How crystals of space group R-3m compare in volume per atom, density and band gap

Here are 6 crystals of space group R-3m, each with its volume per atom, density and band gap. The numbers come from calculations with LDA+U, run in the unnamed plane-wave code.

| crystal | volume per atom (Å³) | density (g/cm³) | band gap (eV) |
|---|---|---|---|
| CuScO2 | 12.2 | 4.766 | 3.384 |
| NiO | 8.7 | 7.130 | 2.660 |
| InCuO2 | 13.3 | 6.573 | 1.169 |
| LaNbC2 | 14.0 | 7.587 | 0.000 |
| YNbC2 | 12.7 | 6.752 | 0.000 |
| LuNbC2 | 11.9 | 10.156 | 0.000 |

As a rule, the density is lower where the band gap is larger. NiO and InCuO2 break the pattern. The band gap of NiO, 2.660 eV, is larger than the 1.169 eV of InCuO2. Even so, its density is higher: 7.130 g/cm³ against 6.573 g/cm³. The 3 crystals that contain niobium have a mean band gap of 0.000 eV. The others average 2.404 eV.